## Fermi velocity and density of states near the Fermi level of elemental crystals

Here we compare 9 elemental crystals by their Fermi velocity and density of states near the Fermi level. All values come from calculations with RPBE in PySCF 2.15.1. The crystal structures come from an earlier relaxation with PBE.

| crystal | structure | mean Fermi velocity (×10⁵ m/s) | DOS within 0.2 eV of the Fermi level (states/eV per atom) |
|---|---|---|---|
| Ag | hcp | 13.7 | 0.28 |
| Si | I4_1/amd | 12.6 | 0.35 |
| Ge | Pm-3m | 14.2 | 0.48 |
| W | bcc | 8.1 | 0.44 |
| Ag | fcc | 14.1 | 0.27 |
| Si | I4/mmm | 17.9 | 0.40 |
| Ag | I4/mmm | 14.2 | 0.28 |
| K | bcc | 8.4 | 0.74 |
| Ag | Cmcm | 13.1 | 0.24 |

Of all entries, K has the highest density of states near the Fermi level, at 0.74 states/eV per atom, and Ag (Cmcm) the lowest density of states near the Fermi level, at 0.24 states/eV per atom. The data give no clear link between the Fermi velocity and the density of states near the Fermi level.